Shear modulus and mean nearest-neighbour distance for a set of crystals of space group P-4m2

For 6 crystals of space group P-4m2, the shear modulus and mean nearest-neighbour distance were calculated with the unnamed code at the PBE+D3(BJ) level and are given in the table.

\begin{tabular}{lrr}
\hline
crystal & shear modulus (GPa) & mean nearest-neighbour distance (Å) \\
\hline
ZnCdSe2 & 15.40 & 2.636 \\
YGaN2 & 32.89 & 2.074 \\
TiSiS4 & 16.74 & 2.216 \\
SiPbS4 & 15.43 & 2.344 \\
SiSnS4 & 16.68 & 2.295 \\
SiGeS4 & 19.44 & 2.202 \\
\hline
\end{tabular}

The order of the crystals by shear modulus is the reverse of their order by mean nearest-neighbour distance, without exception. In the series SiGeS4 2.202 Å, SiSnS4 2.295 Å, SiPbS4 2.344 Å, one element is replaced by the next one down its group, and the mean nearest-neighbour distance increases at every step. With 2.636 Å, ZnCdSe2 has the largest mean nearest-neighbour distance in the table, while YGaN2 has the smallest, 2.074 Å.